In the table below, 12 crystals with the cubic perovskite structure are listed together with their band gap, lattice parameter a and density, which were calculated with SCAN using VASP 6.6.1.

| crystal | band gap (eV) | a (Å) | density (g/cm³) |
|---|---|---|---|
| BaCrO3 | 0.00 | 3.93 | 6.49 |
| CsHgBr3 | 0.00 | 5.59 | 5.45 |
| LaAlO3 | 4.02 | 3.78 | 6.58 |
| LaTiO3 | 0.00 | 3.93 | 6.40 |
| HfPbS3 | 0.84 | 4.92 | 6.72 |
| CsPbF3 | 3.00 | 4.79 | 6.01 |
| HfPbO3 | 2.80 | 4.10 | 10.41 |
| BaPbO3 | 0.00 | 4.32 | 8.11 |
| TiBiO3 | 0.00 | 3.93 | 8.31 |
| ZrSnO3 | 2.08 | 4.14 | 6.03 |
| MgSnO3 | 1.64 | 3.98 | 5.04 |
| BaSnN3 | 0.00 | 4.25 | 6.43 |

The values of the density and of the lattice parameter a show no evident relation to each other in this table. The smallest lattice parameter a is obtained for LaAlO3, with 3.78 Å, and the largest for CsHgBr3, with 5.59 Å. Averaged over the 8 crystals that contain oxygen, the lattice parameter a is 4.01 Å, and averaged over the others, 4.89 Å.